# Indium-doped crystals, computed change in volume per atom and distance to the site's neighbours

Calculated change in volume per atom and distance to the site's neighbours for 8 indium-doped crystals follow. Method: PET-MAD-S 1.6, program: UPET.

| crystal | crystal structure | defect | change in volume (%) | mean distance to neighbours (Å) |
|---|---|---|---|---|
| Ga5As4P | I-4 | In-doped, cell of 30 atoms | 1.53 | 2.595 |
| Ga3AlAs4 | Pmm2 | In-doped, cell of 32 atoms | 1.44 | 2.602 |
| Ge3Sn | R3m | In-doped, cell of 28 atoms | 1.46 | 2.681 |
| WSiGe | Amm2 | In-doped, cell of 24 atoms | 2.01 | 2.767 |
| CdSe | rock salt | In-doped, cell of 54 atoms | 0.11 | 2.795 |
| Mg2Cd3Te5 | R3m | In-doped, cell of 30 atoms | 0.88 | 2.847 |
| Au | bcc | In-doped, cell of 32 atoms | 0.37 | 2.856 |
| Ti3Au | Pm-3n | In-doped, cell of 32 atoms | 0.84 | 2.898 |

The largest change in volume per atom in the table belongs to In-doped WSiGe (2.01 %), the smallest to In-doped CdSe (0.11 %). In most pairs of crystals, the one with the larger change in volume per atom has the smaller distance to the site's neighbours. Compare In-doped WSiGe and In-doped Ga3AlAs4: change in volume per atom is 2.01 % and 1.44 %, distance to the site's neighbours is 2.767 Å and 2.602 Å. So In-doped WSiGe has the larger change in volume per atom but the larger distance to the site's neighbours.